## Crystals that contain tantalum and their computed mean nearest-neighbour distance and elastic constant C44

Here we gather the calculated mean nearest-neighbour distance and elastic constant C44 of 18 crystals that contain tantalum. Every value was obtained with PBE using CP2K.

| crystal | mean nearest-neighbour distance (Å) | C44 (GPa) |
|---|---|---|
| TaN (WC type) | 2.2296 | 236 |
| TaN (NiAs type) | 2.2321 | 214 |
| TaP (WC type) | 2.5377 | 201 |
| HfTaC2 (P4/mmm) | 2.2593 | 198 |
| TaRu3 (Cu3Au type) | 2.7529 | 171 |
| K2TaNbO6 (Fm-3m) | 2.1719 | 98 |
| K2TaSbO6 (Fm-3m) | 2.1675 | 98 |
| KNaTa2O6 (P4/mmm) | 2.1473 | 89 |
| TiTaRu2 (Heusler) | 2.7107 | 88 |
| Ta3W (P4/mmm) | 2.8334 | 77 |
| NaLiTa2O6 (R3) | 1.9832 | 66 |
| TaN (rock salt) | 2.1970 | 65 |
| TaNbW2 (F-43m) | 2.7990 | 62 |
| SrTaO3 (cubic perovskite) | 2.1911 | 61 |
| Mg7Ta (Fm-3m) | 3.1297 | 46 |
| TaNbS8 (P422) | 2.2843 | 41 |
| TaGe (I4_1md) | 2.6300 | 33 |
| LaTaSiGeO8 (I-4m2) | 1.8055 | 14 |

Knowing the mean nearest-neighbour distance of a crystal in this table tells us little about its elastic constant C44, since the two are not related in any evident way. These calculations cannot tell us whether each of the crystals can be made, and some of them have so far existed only on paper.